### Minimum direct gaps of crystals that contain oxygen

We calculated the minimum direct gaps of 17 crystals that contain oxygen with mBJ, running the calculations in VASP. The table gathers the results. The geometry of each crystal comes from an earlier relaxation with PBEsol, a separate method. One column needs no calculation at all: the mean atomic mass comes straight from the formula.

```
crystal             mean atomic mass (u)  minimum direct gap (eV)
AlHO2 (Pnnm)                       15.00                     7.91
MgO (zinc blende)                  20.15                     5.81
ZrTi3O8 (Pmmm)                     30.23                     2.71
Mg3Zn2CdO6 (Cm)                    34.34                     3.33
GeO2 (P6_322)                      34.88                     6.21
HfZnSi2O7 (C2)                     37.46                     6.51
KSbO3 (R-3)                        41.77                     4.83
ZrGe2SnO6 (Fm-3m)                  45.12                     2.58
BaTiO3 (Amm2)                      46.64                     3.36
HfZn2GeO6 (R3)                     47.79                     5.02
Lu2AlGaO6 (Cm)                     54.26                     5.67
Hf4Zn3SnO12 (Im-3)                 61.04                     4.77
Sn2Pb4P2O13 (Imm2)                 63.63                     2.58
PbZrO3 (Amm2)                      69.28                     3.97
Au2O3 (Fdd2)                       88.39                     2.11
Cs3CuO (P6_3/mmc)                  95.66                     2.05
AgAu7O4 (P2/m)                    129.22                     1.15
```

There is a tendency here, though not a strict law. A larger minimum direct gap generally goes with a lower mean atomic mass. Lu2AlGaO6 and ZrTi3O8 run against this tendency. Lu2AlGaO6 has the larger minimum direct gap of the two (5.67 eV and 2.71 eV), while its mean atomic mass is higher (54.26 u and 30.23 u). Start by finding the ends of the range. AlHO2 has the largest minimum direct gap in the table, 7.91 eV, and AgAu7O4 has the smallest minimum direct gap, 1.15 eV.